For 10 crystals that contain oxygen, elastic constant C12, minimum optical phonon frequency and mean nearest-neighbour distance were calculated with MACE-MPA-0 using MACE. The results are given below.

| crystal | structure | C12 (GPa) | min. optical phonon at Γ (cm⁻¹) | mean nearest-neighbour distance (Å) |
|---|---|---|---|---|
| YGaO3 | R32 | 128.42 | 120.6 | 2.090 |
| MnFeBi2O6 | R-3 | 98.84 | 100.8 | 2.061 |
| Mg3Zn2O5 | R-3m | 98.63 | 88.5 | 2.132 |
| BaBe3O4 | P-62c | 94.63 | 80.7 | 1.743 |
| HfNb3O8 | R-3m | 207.55 | 69.0 | 2.171 |
| TaRuPb2O6 | P4/mmm | 116.18 | -63.7 | 2.145 |
| Ca2NbAlO6 | P4/mmm | 100.23 | -72.2 | 2.056 |
| ScGaO3 | R-3c | 136.26 | -74.6 | 1.882 |
| K3LiO2 | Pn-3m | 6.70 | -231.0 | 2.702 |
| Ta2Ge2O7 | Fd-3m | 102.03 | -310.0 | 2.072 |

Elastic constant C12 ranges from 6.70 GPa for K3LiO2 to 207.55 GPa for HfNb3O8. Sorting the entries by mean nearest-neighbour distance does not produce any recognizable order in elastic constant C12. A close match in mean nearest-neighbour distance between HfNb3O8 and TaRuPb2O6 (2.171 Å, 2.145 Å) is accompanied by a clear difference in elastic constant C12 (207.55 GPa, 116.18 GPa).

The table gives the computed phonon frequencies. Imaginary frequencies appear with a negative sign and show that the structure, in this form, is not stable.